## Formation energy, Debye temperature and elastic constant C11 of crystals of space group Pm-3m

Listed here are 11 crystals of space group Pm-3m and their formation energy, Debye temperature and elastic constant C11, each value calculated by SIESTA with PBE.

```
crystal   formation energy (eV/atom)  elastic Debye temperature (K)  C11 (GPa)
La3InC                        −0.345                         263.08      107.6
Cu4Br3Cl                      −0.211                         170.25       71.2
Mg3GaP                        −0.023                         323.60       83.8
Sc3SnC                        −0.849                         516.02      220.6
Fe3SnC                         0.124                         554.31      436.3
Sc3GeSn                       −0.417                         337.70      178.6
Mg3GaN                        −0.450                         522.34      126.5
Mg3GaAs                        0.076                         244.36       71.7
Sc3InB                        −0.433                         441.18      164.8
Sc3SnN                        −1.280                         491.89      206.7
Mg3GaC                         0.110                         489.08      125.4
```

Elastic constant C11 tends to be higher where Debye temperature is higher. Mg3GaN and Sc3GeSn go against this: Mg3GaN has the higher Debye temperature (522.34 K against 337.70 K) but the lower elastic constant C11 (126.5 GPa against 178.6 GPa).

Debye temperature averages 474.98 K over the 4 crystals that contain tin and 350.56 K over the remaining ones. The Debye temperature of Fe3SnC, 554.31 K, is the highest in the table. That of Cu4Br3Cl, 170.25 K, is the lowest. Down the group, Debye temperature falls at each step: Mg3GaN 522.34 K, Mg3GaP 323.60 K, Mg3GaAs 244.36 K.